# Comparison of formation energy and volume per atom across crystals that contain silicon

The table below lists the formation energy and volume per atom of 17 crystals that contain silicon, all calculated with MACE-MPA-0 in MACE 0.3.16.

```
crystal,formation energy (eV/atom),volume per atom (Å³)
Ni3RuSi4 (Pm),-0.5348,12.6
ScSi4Sn3 (Pm-3m),0.2051,21.9
TiCdSi2O7 (C2),-2.7039,11.8
Ni6PtIrSi8 (Pm),-0.5462,12.8
Co2NiPtSi4 (Pm),-0.5690,12.7
Pd5PtSiGe2 (Pm),-0.5651,15.2
Li3Si (Cu3Au type),-0.0954,15.1
TiTaSi2Ge2 (F222),-0.3970,15.2
NiPdIr2Si2Ge2 (Pm),-0.4340,14.8
Si6GeC7 (R3m),-0.1729,10.8
MgSi2 (CdI2 type),0.1047,19.1
Cu4SiGeO8 (I-4),-1.2739,12.0
Co2Ni6Si3Ge (P3m1),-0.4116,11.1
GdIrSi3 (I4mm),-0.8176,17.4
Zr2HfTiSi4 (Pmm2),-0.5307,17.2
TiW2Si2C5 (R3m),0.0507,11.9
SiSeS (I2_12_12_1),-0.5193,25.4
```

Across these crystals, the volume per atom and the formation energy do not appear to be related in any obvious way. TiCdSi2O7 and TiW2Si2C5 have almost the same volume per atom (11.8 Å³ and 11.9 Å³), but their formation energy differs clearly: −2.7039 eV/atom against 0.0507 eV/atom.